The table lists the maximum zone-centre phonon frequency without LO shift, transverse speed of sound and shear modulus of 13 crystals that contain tin, calculated with PBEsol in VASP.

| crystal | max. phonon at Γ, no LO shift (cm⁻¹) | transverse speed of sound (km/s) | shear modulus (GPa) |
|---|---|---|---|
| Si3SnO8 (Pmmm) | 938.97 | 5.504 | 154 |
| SnSiO4 (Pmmm) | 900.23 | 4.441 | 113 |
| SrTi2SnO6 (Fm-3m) | 823.41 | 4.322 | 104 |
| Si11Sn (P3m1) | 489.59 | 4.219 | 50 |
| Ba2TiSnO6 (P4mm) | 720.60 | 3.766 | 94 |
| MgSnN2 (P3m1) | 658.21 | 3.370 | 57 |
| CdSnP2 (P-4m2) | 316.06 | 2.453 | 29 |
| MgSnAs2 (I-42d) | 284.21 | 2.208 | 21 |
| SnS (Pnma) | 275.04 | 2.149 | 25 |
| Sn4Te3Se (P4/mmm) | 118.31 | 2.145 | 30 |
| SnF2 (fluorite) | 232.67 | 2.043 | 22 |
| Cd3SnTe4 (P4/mmm) | 129.09 | 1.834 | 24 |
| K4SnTe4 (P-43m) | 182.53 | 1.258 | 6 |

- Si3SnO8 has the highest maximum zone-centre phonon frequency without LO shift in the table at 938.97 cm⁻¹, while Sn4Te3Se has the lowest at 118.31 cm⁻¹.
- A higher maximum zone-centre phonon frequency without LO shift mostly goes with a higher transverse speed of sound.
- K4SnTe4 departs from this trend: its maximum zone-centre phonon frequency without LO shift of 182.53 cm⁻¹ exceeds the 118.31 cm⁻¹ of Sn4Te3Se, yet its transverse speed of sound of 1.258 km/s is lower than the 2.145 km/s of Sn4Te3Se.
- The 4 crystals that contain oxygen have a mean maximum zone-centre phonon frequency without LO shift of 845.80 cm⁻¹, the others one of 298.41 cm⁻¹.